The band gaps were calculated for 8 crystals of two elements. The method is vdW-DF-cx. The program is Quantum ESPRESSO 7.5. The structures come from an earlier relaxation with PBE+D3(BJ). The column for mean atomic mass follows directly from each formula.

| crystal | structure | mean atomic mass (u) | band gap (eV) |
|---|---|---|---|
| PtSe2 | CdI2 type | 117.67 | 0.0 |
| Sb2Se3 | Pnma | 96.09 | 0.7 |
| CuI | wurtzite | 95.22 | 1.2 |
| CuI | P4/nmm | 95.22 | 1.4 |
| CuI | zinc blende | 95.22 | 1.2 |
| SiSe2 | Ibam | 62.01 | 1.5 |
| TiCl4 | P2/c | 37.93 | 2.4 |
| SiS2 | Ibam | 30.74 | 2.6 |

The band gap is largest for SiS2 (2.6 eV) and smallest for PtSe2 (0.0 eV). The band gap and the mean atomic mass tend to move in opposite directions. A larger band gap mostly goes with a lower mean atomic mass. The 3 crystals that contain selenium have a mean band gap of 0.7 eV. The others have a mean of 1.8 eV.